Below are 7 crystals that contain sulfur with their band gaps. The values come from r2SCAN calculations in VASP. The crystal structures had previously been relaxed with PBEsol. The mean atomic mass is fixed by the formula and is not an output of the calculations.

```
crystal,band gap (eV),mean atomic mass (u)
ScPb2BiS6 (Fm-3m),0.000,86.1
Pt3TeSe4S (Cm),0.000,117.9
TlCu2S2 (I4/mmm),0.000,79.1
Ge3SnS4 (Pm),0.150,58.1
HfS2 (rutile),0.629,80.9
Ag3PS4 (Pmn2_1),1.525,60.4
ZnS (zinc blende),2.802,48.7
```

Where the band gap is larger, the mean atomic mass is mostly lower. Compare HfS2 with TlCu2S2: the band gap is 0.629 eV and 0.000 eV respectively, so HfS2 has the larger band gap, yet its mean atomic mass is higher (80.9 u against 79.1 u).